### A table of elastic constant C12 and elastic constant C11 for crystals of three elements

Below you will find 12 crystals of three elements, together with their elastic constant C12 and elastic constant C11. These numbers were calculated using UPET 0.3.1 and PET-OMat-S.

| crystal | structure | C12 (GPa) | C11 (GPa) |
|---|---|---|---|
| ScHfIr4 | F-43m | 179.8 | 333.52 |
| NiCuIr | P3m1 | 156.0 | 392.83 |
| LuZrPt4 | F-43m | 146.6 | 260.63 |
| MgGa6Co6 | P6/mmm | 132.2 | 179.04 |
| MnFe2Pt5 | I4/mmm | 106.0 | 316.07 |
| Ti3TaCu2 | P4/mmm | 85.8 | 187.21 |
| CoNiPd | I4mm | 85.1 | 316.54 |
| GeSn2C | P-4m2 | 47.5 | 104.01 |
| GeSn2C | P6_3mc | 42.1 | 93.07 |
| Li2CdAg | F-43m | 39.8 | 41.21 |
| Hg8Se3S5 | P3m1 | 37.2 | 66.98 |
| Ba3SeS2 | P-3m1 | 22.3 | 68.11 |

The elastic constant C12 ranges from 22.3 GPa for Ba3SeS2 up to 179.8 GPa for ScHfIr4. As a rule, crystals with a higher elastic constant C12 also have a higher elastic constant C11, though there are exceptions. Not every pair follows this. The elastic constant C11 of MgGa6Co6 (179.04 GPa) is lower than that of CoNiPd (316.54 GPa), even though MgGa6Co6 has a higher elastic constant C12, 132.2 GPa against 85.1 GPa.